**Lead-doped crystals and their calculated change in volume per atom, gap between filled and empty levels and distance to the site's neighbours**

The table gives the change in volume per atom, gap between filled and empty levels and distance to the site's neighbours calculated for 6 lead-doped crystals. The calculations were performed with the unnamed code at the HSE06 level.

```
crystal   crystal structure                      defect  change in volume (%)  gap between filled and empty levels (eV)  mean distance to neighbours (Å)
Ga4GeO8                C2/m  Pb-doped, cell of 26 atoms                   6.6                                      0.00                             2.25
ZnTe               wurtzite  Pb-doped, cell of 36 atoms                   3.0                                      1.51                             3.05
GaIn3Sb4              I-42m  Pb-doped, cell of 32 atoms                   2.6                                      0.00                             2.95
CaF2               fluorite  Pb-doped, cell of 48 atoms                   1.8                                      7.50                             2.50
TaAs                 I4_1md  Pb-doped, cell of 36 atoms                   1.7                                      0.00                             2.74
Y2O3                   Ia-3  Pb-doped, cell of 40 atoms                   0.7                                      0.99                             2.36
```

For the crystals in the table, the change in volume per atom gives no clear indication of the gap between filled and empty levels.